The table summarizes the lattice parameter b, lattice parameter c and mean nearest-neighbour distance computed for 6 crystals of space group P-1 that contain phosphorus, using the r2SCAN method as implemented in the unnamed code.

| crystal | b (Å) | c (Å) | mean nearest-neighbour distance (Å) |
|---|---|---|---|
| RuP4 | 7.1694 | 7.547 | 2.212 |
| Al3GaAs2P2 | 7.8804 | 8.031 | 2.367 |
| AlGa3As2P2 | 7.8614 | 7.958 | 2.359 |
| Ga3PN2 | 5.8649 | 6.081 | 1.845 |
| Na4Ag5P3 | 7.1580 | 8.430 | 2.496 |
| RuP3 | 5.9522 | 8.117 | 2.228 |

The upper end of the lattice parameter c range is occupied by Na4Ag5P3 (8.430 Å) and the lower end by Ga3PN2 (6.081 Å). A broad positive correlation between lattice parameter c and mean nearest-neighbour distance is observed, with a larger lattice parameter c mostly going together with a larger mean nearest-neighbour distance. An exception is provided by RuP3 and Al3GaAs2P2: RuP3 has the larger lattice parameter c (8.117 Å against 8.031 Å), yet its mean nearest-neighbour distance is smaller (2.228 Å against 2.367 Å).